### Comparing density and volume per atom across crystals that contain niobium

In this example we look at 11 crystals that contain niobium. For each of them the table gives the density and volume per atom, all calculated with PBE using VASP 6.6.1.

```
crystal            structure  density (g/cm³)  volume per atom (Å³)
Nb2Sn2S               I4/mmm              7.0                 21.51
Nb2B                    R-3m              7.2                 15.06
TmNbTe3     cubic perovskite              6.7                 31.83
NaHf3NbBi3             P-6m2              6.3                 41.95
NbSe2I                P6/mmm              4.8                 32.87
NbP3                  I4/mmm              5.2                 14.80
Nb3Br2                  R-3c              7.6                 19.24
NbCuP2                 P-6m2              5.9                 15.26
NbWS4                 P4/mmm              6.4                 17.55
NbAl2N3                P-3m1              4.7                 11.19
RbNbP2                 P-3m1              4.3                 23.29
```

It is worth checking whether the density and the volume per atom are related, but in this table there is no clear connection between them. A useful rule to keep in mind is that density equals the mean atomic mass over the volume per atom. Taking the mass in u and the volume in Å³, we then multiply by 1.6605 to obtain g/cm³.